The following table reports the band gap, density and volume per atom of 8 crystals of space group P4_2/nmc. All values were computed at the r2SCAN level with the unnamed plane-wave code.

```
crystal  band gap (eV)  density (g/cm³)  volume per atom (Å³)
TiO2               2.9             4.49                  9.84
SiSb2              0.0             5.38                 27.96
SnO2               1.7             7.32                 11.40
HfO2               5.3            10.50                 11.09
SiO2               6.0             3.05                 10.89
WS2                0.0             7.87                 17.45
ZrO2               4.6             6.04                 11.30
TiTe2              0.0             6.09                 27.52
```

In general, a larger band gap is accompanied by a smaller volume per atom. One departure from the trend involves HfO2 and TiO2: HfO2 has the larger band gap of the two (5.3 eV versus 2.9 eV) but the larger volume per atom (11.09 Å³ versus 9.84 Å³).

The mean volume per atom is 10.90 Å³ for the 5 crystals that contain oxygen and 24.31 Å³ for the rest of the set. Descending the group, the volume per atom shows no consistent direction (TiO2 9.84 Å³, ZrO2 11.30 Å³, HfO2 11.09 Å³). Among the crystals considered, SiSb2 has the largest volume per atom (27.96 Å³) and TiO2 the smallest (9.84 Å³).